Calculated values of effective electron mass and band gap, crystals that contain oxygen

The table lists the effective electron mass and band gap of 15 crystals that contain oxygen, calculated with LDA in CP2K 2026.2. The crystal structures were relaxed with PBEsol before these calculations. Mean atomic masses are taken from the chemical formulas, not from the calculations.

| crystal | structure | mean atomic mass (u) | electron mass (mₑ) | band gap (eV) |
|---|---|---|---|---|
| ScAlGaInO6 | R3 | 35.25 | 0.354 | 3.01 |
| ScBiO3 | R3c | 60.39 | 0.745 | 2.96 |
| AlGa2InO6 | R3 | 37.72 | 0.245 | 2.56 |
| AlB2BiO6 | C2 | 35.36 | 0.842 | 3.91 |
| KYSn2O6 | I-42m | 46.14 | 0.302 | 1.42 |
| ScAlO3 | R3c | 23.99 | 3.199 | 4.64 |
| LaP3O8 | Cm | 29.99 | 1.465 | 4.31 |
| Mg3In2GeO8 | Cm | 35.94 | 0.263 | 1.71 |
| AlGaO3 | R32 | 28.94 | 0.317 | 3.86 |
| AlIn3O6 | R3 | 46.74 | 0.203 | 1.65 |
| Zn2Al3GaO8 | Cm | 29.24 | 0.305 | 2.28 |
| LaScAl4Bi2O12 | P-42m | 45.09 | 0.403 | 2.33 |
| CaH12Cl2O6 | P321 | 10.43 | 0.436 | 5.38 |
| MgZnGeO4 | Imma | 32.33 | 0.271 | 1.91 |
| ScAl2BiO6 | P4_2/mcm | 40.39 | 0.416 | 2.30 |

The effective electron mass ranges from 0.203 mₑ for AlIn3O6 to 3.199 mₑ for ScAlO3. As a rule, the effective electron mass rises as the band gap rises, although individual crystals deviate. Compare AlGa2InO6 and KYSn2O6: the band gap is 2.56 eV for AlGa2InO6 and 1.42 eV for KYSn2O6, so AlGa2InO6 has the larger band gap. Its effective electron mass is nevertheless smaller, at 0.245 mₑ against 0.302 mₑ.